The following table collects calculated values of the formation energy, density of states near the Fermi level and density for 10 crystals that contain arsenic. Each value was obtained with LDA, as implemented in CP2K.

| crystal | structure | formation energy (eV/atom) | DOS within 0.2 eV of the Fermi level (states/eV per atom) | density (g/cm³) |
|---|---|---|---|---|
| SiPbAs2 | R3m | 0.1210 | 0.076 | 5.8 |
| AlGa3Bi3As | Pmm2 | -0.0568 | 0.048 | 6.9 |
| In5As4N | R3m | -0.0635 | 0.097 | 5.9 |
| Al2InBAs4 | P3m1 | -0.0823 | 0.040 | 4.7 |
| Ga4Sb3As | P-43m | -0.1764 | 0.022 | 5.7 |
| V2SiAs2S2 | P-6m2 | -0.1972 | 0.570 | 4.9 |
| MoAs | P6_3/mmc | -0.2699 | 0.467 | 9.1 |
| GaBAsN | P3m1 | -0.4457 | 0.201 | 5.1 |
| B4AsN3 | P3m1 | -0.6381 | 0.149 | 4.5 |
| TiAs | NiAs type | -1.0192 | 0.805 | 6.1 |

Where the density of states near the Fermi level is higher, the formation energy is mostly lower. The tendency does not hold for SiPbAs2 and Ga4Sb3As: SiPbAs2 has the higher density of states near the Fermi level, 0.076 states/eV per atom against 0.022 states/eV per atom, but a higher formation energy, 0.1210 eV/atom against -0.1764 eV/atom. V2SiAs2S2 and B4AsN3 form a second exception. V2SiAs2S2 has the higher density of states near the Fermi level of the two, at 0.570 states/eV per atom against 0.149 states/eV per atom. Its formation energy, however, is higher than that of B4AsN3, at -0.1972 eV/atom against -0.6381 eV/atom.